# Calculated maximum gap near the Fermi level and defect formation energy of point defects in crystals that contain lanthanum

Listed below are 9 point defects in crystals that contain lanthanum with their maximum gap near the Fermi level and defect formation energy. All values were computed with PBE using CP2K.

```
crystal     crystal structure                                                    defect  max. gap near the Fermi level (eV)  defect formation energy (eV)
LaYNb2O8                   C2                 O vacancy (site 1 of 4), cell of 23 atoms                                 2.5                           5.6
LaTaO4                 Cmc2_1                          H interstitial, cell of 25 atoms                                 3.4                           1.6
LaCl3                  P6_3/m                              Cl vacancy, cell of 23 atoms                                 3.8                           0.6
LaYO3                    P3m1          Y-on-La antisite (site 2 of 3), cell of 45 atoms                                 3.9                          -0.6
LaY2ScO6                   R3                        Y-on-La antisite, cell of 40 atoms                                 4.3                          -0.4
La2Se2S                 P-6m2                La vacancy (3-fold site), cell of 34 atoms                                 1.2                           5.3
La3NbO7                  Cmcm                O vacancy (next to 2 Nb), cell of 43 atoms                                 2.1                           5.8
LaYTa2O8                   P2                 O vacancy (site 2 of 4), cell of 23 atoms                                 2.6                           6.6
La2Lu2Y2O9               P3m1  O vacancy (next to 3 La, 3 Lu and 6 O), cell of 44 atoms                                 2.0                           6.1
```

A larger maximum gap near the Fermi level generally goes with a lower defect formation energy. The trend does not hold for the O vacancy in LaYTa2O8 against the La vacancy in La2Se2S. Although the O vacancy in LaYTa2O8 has a larger maximum gap near the Fermi level, 2.6 eV compared with 1.2 eV, its defect formation energy of 6.6 eV is higher than the 5.3 eV of the La vacancy in La2Se2S. Of all entries, the Y-on-La antisite in LaY2ScO6 has the largest maximum gap near the Fermi level, at 4.3 eV. The La vacancy in La2Se2S has the smallest, at 1.2 eV.